Calculated values of the maximum shift of a host atom, outward shift of the neighbours and defect formation energy are given below for 19 point defects in crystals that contain scandium. They were obtained with PET-OMat-S, using UPET 0.3.1.

```
crystal,crystal structure,defect,max. shift of a host atom (Å),mean outward shift of neighbours (Å),defect formation energy (eV)
Sc2AlGaN4,P3m1,"N vacancy (next to 4 Sc), cell of 31 atoms",0.03,0.02,3.83
ScSbTe2Se,R3m,"Sb-on-Te antisite (next to 3 Sb), −1% biaxial strain in the (0001) plane, cell of 35 atoms",0.15,-0.15,0.09
ScInSi2O7,C2,"Si vacancy, cell of 32 atoms",1.12,0.33,14.64
Sc2ZrAs2Se2,Pmmm,"As vacancy (6-fold site), cell of 27 atoms",0.09,0.05,3.08
Sc4Ir7Si6,Im-3m,"Sc-on-Si antisite, cell of 34 atoms",0.36,0.07,1.16
Sc3AlN4,Pmmm,"Sc vacancy (site 1 of 2), +0.75% biaxial strain in the (100) plane, cell of 31 atoms",0.12,0.08,9.09
Ho3ScN4,Pm-3m,"N vacancy (next to 6 Ho), cell of 31 atoms",0.07,0.07,3.52
Y2Sc3InN6,Cm,"Y vacancy (site 1 of 2), cell of 23 atoms",0.16,0.13,8.32
Sc3AlIn2N6,P31m,"Al-on-In antisite, cell of 36 atoms",0.24,-0.22,-2.39
YScInN3,P3m1,"Y-on-In antisite, cell of 24 atoms",0.04,0.01,-3.93
ScAl3N4,Pm-3m,"Al vacancy, cell of 31 atoms",0.18,0.16,6.52
Sc3In2N5,C2/m,"In-on-Sc antisite (site 2 of 2), cell of 30 atoms",0.05,0.05,4.58
ScInCS,P3m1,"S vacancy, cell of 35 atoms",0.15,-0.08,3.66
Sc3GaC,Pm-3m,"Ga vacancy, cell of 34 atoms",0.05,0.04,3.09
ScAl2N3,P-3m1,"Al-on-Sc antisite, cell of 36 atoms",0.16,-0.06,0.54
ScAlTeC,R3m,"Sc vacancy, cell of 27 atoms",0.59,0.58,5.88
Sc2MnPt9,P4/mmm,"Pt vacancy (site 4 of 4), cell of 23 atoms",0.08,-0.03,1.58
ScNbO4,P2/c,"Sc-on-Nb antisite, cell of 24 atoms",0.11,0.08,2.82
LiScSn,half-Heusler,"Sc-on-Sn antisite, cell of 24 atoms",0.10,0.10,4.08
```

In general, a higher defect formation energy is accompanied by a larger outward shift of the neighbours, although the relation is not strict. The tendency does not hold for the S vacancy in ScInCS and the Sc-on-Si antisite in Sc4Ir7Si6. Here the S vacancy in ScInCS has the higher defect formation energy (3.66 eV, against 1.16 eV for the Sc-on-Si antisite in Sc4Ir7Si6), but its outward shift of the neighbours, -0.08 Å, is smaller than the 0.07 Å found for the Sc-on-Si antisite in Sc4Ir7Si6.

A similar exception is presented by the N vacancy in Sc2AlGaN4 relative to the Sc-on-Nb antisite in ScNbO4. The defect formation energy of the N vacancy in Sc2AlGaN4 is higher (3.83 eV against 2.82 eV), while its outward shift of the neighbours is smaller, with 0.02 Å compared with 0.08 Å. Of all entries, the defect formation energy of the Si vacancy in ScInSi2O7 is the highest, with 14.64 eV. The defect formation energy of the Y-on-In antisite in YScInN3 is the lowest, with -3.93 eV. The defects are neutral, and their energies refer to atoms exchanged with the pure elements.